Point defects in crystals that contain copper, calculated density of states near the Fermi level and distance to the site's neighbours

Density of states near the Fermi level and distance to the site's neighbours were calculated for 7 point defects in crystals that contain copper with r2SCAN+rVV10 in VASP 6.6.1 and are collected below.

```
crystal	crystal structure	defect	DOS within 0.4 eV of the Fermi level (states/eV per atom)	mean distance to neighbours (Å)
CuSn3O4	P4mm	16.7% Al	0.093	1.843
Al5CuW2	P4/mmm	In-doped, cell of 32 atoms	0.122	2.799
Cu2As	P4/nmm	25% P	0.314	2.515
Na2TiCuS4	P-6m2	25% Cl	0.319	2.366
CuAuSn2	R3	Ga-doped, cell of 24 atoms	0.337	2.776
Zn4Ni3Cu	I4/mmm	16.7% Ag, +1.6% biaxial strain in the (001) plane	0.391	2.636
CuO	zinc blende	25% N	0.745	1.832
```

Density of states near the Fermi level and distance to the site's neighbours show no consistent trend here. Of all entries, CuO with 25% N has the highest density of states near the Fermi level and CuSn3O4 with 16.7% Al the lowest (0.745 states/eV per atom and 0.093 states/eV per atom).